## Survey of crystals that contain beryllium with respect to band gap and formation energy

Listed below are 8 crystals that contain beryllium together with their band gap and formation energy. Each value is the result of a PBE calculation performed in VASP 6.6.1.

| crystal | band gap (eV) | formation energy (eV/atom) |
|---|---|---|
| TiBe (Imma) | 0.000 | −0.07 |
| TiBe12 (I4/mmm) | 0.000 | −0.15 |
| HfBe12 (I4/mmm) | 0.000 | −0.15 |
| ZrBe12 (I4/mmm) | 0.000 | −0.16 |
| NaBeAs (P6_3/mmc) | 1.298 | −0.39 |
| BeSiN2 (P3m1) | 2.832 | −1.06 |
| BeCl2 (P3_121) | 6.469 | −1.39 |
| MgBe3O4 (Amm2) | 5.258 | −2.61 |

In general, the formation energy is lower where the band gap is larger, with some exceptions. Not every pair follows the trend, however. BeCl2 has a larger band gap than MgBe3O4, with 6.469 eV compared with 5.258 eV, but its formation energy of −1.39 eV/atom is higher than the −2.61 eV/atom of MgBe3O4. The formation energy does not follow a monotonic course in the series TiBe12 −0.15 eV/atom, ZrBe12 −0.16 eV/atom, HfBe12 −0.15 eV/atom, even though only one element varies, down a group of the periodic table.

As is usual for PBE, the calculated band gaps are expected to fall below measured values.